### Films with (110) faces that contain nickel compared by surface energy, density of states near the Fermi level and work function

Here you will find 9 films with (110) faces that contain nickel, each with its surface energy, density of states near the Fermi level and work function as calculated in Quantum ESPRESSO at the PBEsol level.

```
crystal        crystal structure    film  surface energy (J/m²)  DOS within 0.2 eV of the Fermi level (states/eV per atom)  work function (eV)
Al4Ni3Pt(110)             P4/mmm   6.1 Å                  1.632                                                       0.44                4.85
Al4Ni(110)                  I4/m  17.3 Å                  0.863                                                       0.48                4.41
CoNiSi4(110)            I4_1/amd   5.7 Å                  1.875                                                       0.57                4.95
Al4Ni3(110)                 C2/m   3.6 Å                  1.823                                                       0.63                4.36
FeNiB2(110)                 Amm2   4.1 Å                  2.295                                                       0.65                5.39
NiH(110)               rock salt   6.5 Å                  2.010                                                       0.66                4.54
Al2CoNi(110)              P4/mmm   6.0 Å                  2.086                                                       0.69                4.90
AlNiCuRh(110)               Pmm2   4.3 Å                  1.688                                                       1.01                4.97
Fe2Ni(110)                I4/mmm   6.9 Å                  2.781                                                       1.05                4.59
```

Fe2Ni(110) has the highest density of states near the Fermi level in the table, at 1.05 states/eV per atom, and Al4Ni3Pt(110) the lowest, at 0.44 states/eV per atom. Crystals with a higher surface energy mostly have a higher density of states near the Fermi level as well. It does not hold for FeNiB2(110) and AlNiCuRh(110). Here the crystal with the higher surface energy, FeNiB2(110) (2.295 J/m² against 1.688 J/m²), is also the one whose density of states near the Fermi level is lower (0.65 states/eV per atom against 1.01 states/eV per atom).